Computed effective electron mass and band gap across crystals that contain zinc

For 7 crystals that contain zinc, we calculated the effective electron mass and band gap using revTPSS as implemented in VASP 6.6.1, and the results are collected here. Before the calculations, the structures were relaxed using PBE.

| crystal | electron mass (mₑ) | band gap (eV) |
|---|---|---|
| BaCa7Zn4S12 (Pm) | 0.5 | 2.4 |
| Mg2ZnGeO4 (P2/m) | 0.6 | 1.6 |
| BaZn4Pb7S12 (Pm) | 0.3 | 1.4 |
| MgZn2O3 (P3m1) | 0.2 | 1.1 |
| ZnSn2O5 (Cmcm) | 0.2 | 0.9 |
| ZnCdTe2 (R3m) | 0.1 | 0.8 |
| Zn7Te5Se2 (R3m) | 0.1 | 0.7 |

In this set, the band gap spans 0.7 eV (Zn7Te5Se2) to 2.4 eV (BaCa7Zn4S12). As a general tendency, the band gap is larger in crystals whose effective electron mass is larger. Mg2ZnGeO4 and BaCa7Zn4S12 go against this trend: Mg2ZnGeO4 has the larger effective electron mass of the two (0.6 mₑ against 0.5 mₑ), yet its band gap is smaller (1.6 eV against 2.4 eV).